### Summary of mean nearest-neighbour distance, Fermi velocity and formation energy for crystals that contain copper

The table below gives the calculated mean nearest-neighbour distance, Fermi velocity and formation energy of 10 crystals that contain copper, obtained with SCAN in GPAW. The mean atomic mass is not a calculated result but follows from the formula.

| crystal | structure | mean atomic mass (u) | mean nearest-neighbour distance (Å) | mean Fermi velocity (×10⁵ m/s) | formation energy (eV/atom) |
|---|---|---|---|---|---|
| Al3Cu | Cu3Au type | 36 | 2.747 | 12.24 | −0.071 |
| ZrCdCu2 | Heusler | 83 | 2.737 | 6.05 | −0.227 |
| ZrCu2Hg | Heusler | 105 | 2.734 | 6.12 | −0.219 |
| ZrCu2Ag | Heusler | 82 | 2.707 | 4.40 | −0.116 |
| ZrCu2Au | Heusler | 104 | 2.692 | 5.26 | −0.383 |
| ZrAlCu2 | Heusler | 61 | 2.678 | 7.76 | −0.463 |
| MgCuSn | half-Heusler | 69 | 2.661 | 10.28 | −0.265 |
| CuIr | WC type | 128 | 2.627 | 3.23 | 0.132 |
| Al2CuPt | P3m1 | 78 | 2.508 | 7.28 | −0.347 |
| Al2NiCu | P3m1 | 44 | 2.447 | 5.82 | −0.121 |

At the top end, Al3Cu reaches a mean nearest-neighbour distance of 2.747 Å, and at the bottom end Al2NiCu has 2.447 Å. Across these crystals, the mean nearest-neighbour distance shows no clear trend with the Fermi velocity.